### Elastic constant C11, Debye temperature, Young's modulus and elastic constant C44 calculated for crystals that contain magnesium

For 17 crystals that contain magnesium we have calculated the elastic constant C11, Debye temperature, Young's modulus and elastic constant C44 with SevenNet-0, using SevenNet 0.13.0, and the results are collected in the following table.

\begin{tabular}{lrrrrr}
\hline
crystal & structure & C11 (GPa) & elastic Debye temperature (K) & Young's modulus (GPa) & C44 (GPa) \\
\hline
Mg2TeS & P3m1 & 67.3 & 251 & 42.47 & 13.6 \\
Mg3SeO2 & P-3m1 & 175.3 & 519 & 136.60 & 61.9 \\
Mg2Ni3N & R-3m & 223.6 & 464 & 151.12 & 41.1 \\
MgSc2N2F2 & F-43m & 126.2 & 434 & 81.52 & 36.6 \\
MgPbSe2 & R-3m & 86.2 & 232 & 70.15 & 32.3 \\
MgZnO2 & P-4m2 & 199.1 & 466 & 113.96 & 69.1 \\
Mg2SiGeO6 & R3 & 357.4 & 733 & 238.81 & 75.5 \\
Mg3Bi2 & P-3m1 & 35.8 & 143 & 25.96 & 13.8 \\
MgZrCdGeO6 & R3 & 281.5 & 534 & 195.09 & 75.1 \\
Mg6TeSeS4 & P3m1 & 69.2 & 282 & 43.31 & 13.9 \\
Mg2ZrTiO6 & P4/mmm & 253.0 & 572 & 158.98 & 37.0 \\
MgZnCd2S4 & R3m & 86.3 & 261 & 52.17 & 16.7 \\
MgSiP2 & I-42d & 105.9 & 407 & 68.11 & 32.9 \\
MgO & wurtzite & 179.0 & 577 & 115.12 & 49.5 \\
MgZnCd2O4 & P4/mmm & 203.6 & 402 & 133.48 & 57.5 \\
MgZnO2 & P3m1 & 187.6 & 474 & 118.10 & 43.1 \\
MgAg & CsCl type & 62.8 & 181 & 33.47 & 27.6 \\
\hline
\end{tabular}

- On the whole, the Young's modulus is higher where the Debye temperature is higher. This is a tendency, not a strict law.
- Compare MgO with Mg2Ni3N. The Debye temperature is 577 K for MgO and 464 K for Mg2Ni3N, so that of MgO is higher. Even so, the Young's modulus of MgO, 115.12 GPa, is lower than that of Mg2Ni3N, 151.12 GPa.
- Of all the crystals in the table, Mg2SiGeO6 has the highest Debye temperature, 733 K, and Mg3Bi2 the lowest, 143 K.
- Taking the 8 crystals that contain oxygen on their own, we find a mean Debye temperature of 535 K. For the remaining crystals the mean is 295 K.